Table of maximum shift of a host atom and maximum gap near the Fermi level for oxygen vacancies

This table contains calculated values of maximum shift of a host atom and maximum gap near the Fermi level for 9 oxygen vacancies. The calculations used r2SCAN and were carried out in the unnamed code.

| crystal | crystal structure | defect | max. shift of a host atom (Å) | max. gap near the Fermi level (eV) |
|---|---|---|---|---|
| Ag2ReTcO8 | I-4 | O vacancy (next to 1 Tc), cell of 23 atoms | 1.4 | 1.2 |
| Ga3InO6 | R3 | O vacancy (site 2 of 2), cell of 39 atoms | 0.5 | 2.1 |
| LaLuY2O6 | P3m1 | O vacancy (next to 3 La, 6 O and 3 Y), cell of 29 atoms | 0.1 | 2.6 |
| SrSc2O4 | Cmcm | O vacancy (next to 4 Sc), cell of 41 atoms | 0.1 | 2.4 |
| Mg3Zn5O8 | Cm | O vacancy (site 4 of 6), cell of 31 atoms | 0.2 | 2.3 |
| Sr2ZnMoO6 | I4/m | O vacancy (6-fold site), cell of 29 atoms | 0.3 | 1.9 |
| MgZn2O3 | I-4m2 | O vacancy (next to 4 Zn), −2.4% biaxial strain in the (001) plane, cell of 29 atoms | 0.2 | 2.8 |
| LaGaSe2O | Pca2_1 | O vacancy, cell of 39 atoms | 0.6 | 0.9 |
| WO3 | P4/ncc | O vacancy (next to 1 W), cell of 31 atoms | 0.6 | 1.7 |

A larger maximum shift of a host atom is mostly accompanied by a smaller maximum gap near the Fermi level. The tendency does not hold for the O vacancy in MgZn2O3 compared with the O vacancy in SrSc2O4. Although the maximum shift of a host atom of the O vacancy in MgZn2O3 is larger (0.2 Å against 0.1 Å), its maximum gap near the Fermi level, 2.8 eV, is larger than the 2.4 eV of the O vacancy in SrSc2O4.